## Crystals that contain niobium compared by transverse speed of sound, density, Poisson's ratio and mean nearest-neighbour distance

For 17 crystals that contain niobium, we calculated the transverse speed of sound, density, Poisson's ratio and mean nearest-neighbour distance with MACE-MPA-0 in MACE 0.3.16, and the results are listed in the table.

```
crystal     structure  transverse speed of sound (km/s)  density (g/cm³)  Poisson's ratio  mean nearest-neighbour distance (Å)
ZrNbSi2            Pm                               4.0             6.06           0.2582                                2.543
TaNbN2           Fdd2                               3.9            11.58           0.2806                                2.203
NbCrCN         P4/mmm                               3.9             7.12           0.2808                                2.091
HfNb2CN2         P3m1                               3.6             9.88           0.3222                                2.233
MgNb2S4          Pnnm                               3.6             4.45           0.2392                                2.489
BaSr2Nb3O9      P-3m1                               3.5             5.89           0.3062                                2.208
BaSrHfNbO6       Pmmm                               3.4             6.88           0.2846                                2.240
ZrNbWN3          I4mm                               3.3             9.92           0.3563                                2.153
HfNbO4           Cmmm                               3.2             7.39           0.3420                                2.086
Dy2TaNbO8          P2                               2.8             7.98           0.3097                                1.993
NbCo4Mo          C2/m                               2.7             9.21           0.3489                                2.535
Nb6HgSn          Pm-3                               2.6             9.63           0.2776                                2.730
TiNbPd14         Cmmm                               2.5            10.97           0.3259                                2.758
ScNbPb2O6        Amm2                               2.4             7.40           0.2941                                2.059
TaNbW2         P4/mmm                               2.4            15.58           0.3547                                2.811
Ti3TaNbRu5         Pm                               2.3            10.16           0.3845                                2.670
NbRu4Mo          C2/m                               2.3            10.86           0.4125                                2.607
```

A similar Poisson's ratio does not mean a similar transverse speed of sound. For BaSr2Nb3O9 the values are 0.3062 and 3.5 km/s, for Dy2TaNbO8 they are 0.3097 and 2.8 km/s. A higher Poisson's ratio usually goes with a lower transverse speed of sound in this table. This is a tendency, and it has exceptions.

HfNb2CN2 and Nb6HgSn run against this: HfNb2CN2 has the higher Poisson's ratio (0.3222 against 0.2776), yet its transverse speed of sound is higher (3.6 km/s against 2.6 km/s). ZrNbWN3 and ScNbPb2O6 form another exception. ZrNbWN3 has the higher Poisson's ratio (0.3563 against 0.2941), yet its transverse speed of sound is higher, with 3.3 km/s compared with 2.4 km/s for ScNbPb2O6.